A look at density of states near the Fermi level and work function in films with (100) faces

Here 20 films with (100) faces are set side by side by their density of states near the Fermi level and work function. Every value was computed with AM05 using SIESTA 5.4.2. Before these calculations, the crystal structures had been relaxed with a different method, PBEsol.

```
crystal          crystal structure    film  DOS within 0.2 eV of the Fermi level (states/eV per atom)  work function (eV)
NbMnO4(100)                  I-4m2   7.8 Å                                                       0.20                5.21
WMoSi4(100)                   C2/m  15.6 Å                                                       0.29                4.37
Ag3Sn(100)                    Pmmn   7.2 Å                                                       0.29                4.30
CoNiSi2(100)                  P2_1  13.2 Å                                                       0.34                4.83
HfTi2Nb3C6(100)               C2/m  13.3 Å                                                       0.36                3.70
BaPtSi3(100)                  I4mm   8.8 Å                                                       0.41                3.37
WP2(100)                      C2/m  11.1 Å                                                       0.42                4.60
PdPtGe2(100)                Pmn2_1   7.3 Å                                                       0.43                4.46
In4Au(100)                    C2/m   6.0 Å                                                       0.44                3.79
YAlSi(100)                    Cmcm   6.0 Å                                                       0.44                3.11
YRu2P2(100)                 I4/mmm  10.0 Å                                                       0.48                3.90
LuNi2B2C(100)               I4/mmm   3.4 Å                                                       0.52                4.18
ZrCuSi2(100)                P4/nmm   5.5 Å                                                       0.56                4.00
InNi2Sb(100)                Pmn2_1   5.7 Å                                                       0.62                4.31
RuO2(100)                   rutile   6.7 Å                                                       0.69                5.56
NiSi(100)                     Pnma   5.1 Å                                                       0.73                4.69
FeP(100)                      Pnma  10.2 Å                                                       0.78                4.76
LaMnSi(100)                 P4/nmm   8.0 Å                                                       0.98                2.47
Fe3Ni2(100)                   C2/m  17.0 Å                                                       1.11                4.19
La3Sc(100)                    Imm2   7.2 Å                                                       1.65                1.89
```

Knowing the work function of a crystal here says little about its density of states near the Fermi level, as the two do not follow each other in any clear way.